## Band gaps of crystals of three elements

Below are 15 crystals of three elements with their band gaps. The values come from calculations with sX-LDA, run in VASP 6.6.1. All structures had been relaxed with HSE06 first. That is a different method from the one used here. The calculations do not give the mean atomic mass. The formula does.

```json
[
  {"crystal": "HfTi3Se8", "structure": "P1", "mean atomic mass (u)": 79, "band gap (eV)": 0.7},
  {"crystal": "CdHgS2", "structure": "Pna2_1", "mean atomic mass (u)": 94, "band gap (eV)": 1.0},
  {"crystal": "ScGaN2", "structure": "R-3m", "mean atomic mass (u)": 36, "band gap (eV)": 2.4},
  {"crystal": "RhSbS", "structure": "P2_13", "mean atomic mass (u)": 86, "band gap (eV)": 1.2},
  {"crystal": "YVO4", "structure": "I4_1/a", "mean atomic mass (u)": 34, "band gap (eV)": 4.5},
  {"crystal": "Ga2In3P5", "structure": "I-4m2", "mean atomic mass (u)": 64, "band gap (eV)": 1.2},
  {"crystal": "Sr3Al2O6", "structure": "I4/mmm", "mean atomic mass (u)": 38, "band gap (eV)": 3.4},
  {"crystal": "LaLuO3", "structure": "Pnma", "mean atomic mass (u)": 72, "band gap (eV)": 6.3},
  {"crystal": "BaCu2O2", "structure": "I4_1/amd", "mean atomic mass (u)": 59, "band gap (eV)": 3.0},
  {"crystal": "Sc2Ge2O7", "structure": "C2/m", "mean atomic mass (u)": 32, "band gap (eV)": 6.1},
  {"crystal": "MgZnSe2", "structure": "R3m", "mean atomic mass (u)": 62, "band gap (eV)": 2.5},
  {"crystal": "CdCN2", "structure": "R-3m", "mean atomic mass (u)": 38, "band gap (eV)": 3.1},
  {"crystal": "AgGaS2", "structure": "I-42d", "mean atomic mass (u)": 60, "band gap (eV)": 2.1},
  {"crystal": "YTaO4", "structure": "P2/c", "mean atomic mass (u)": 56, "band gap (eV)": 5.4},
  {"crystal": "MgHgS2", "structure": "Cm", "mean atomic mass (u)": 72, "band gap (eV)": 1.7}
]
```

The mean atomic mass and the band gap tend to move in opposite directions. A higher mean atomic mass mostly goes with a smaller band gap. One exception is LaLuO3. It has a higher mean atomic mass than ScGaN2 (72 u against 36 u), but a larger band gap (6.3 eV against 2.4 eV).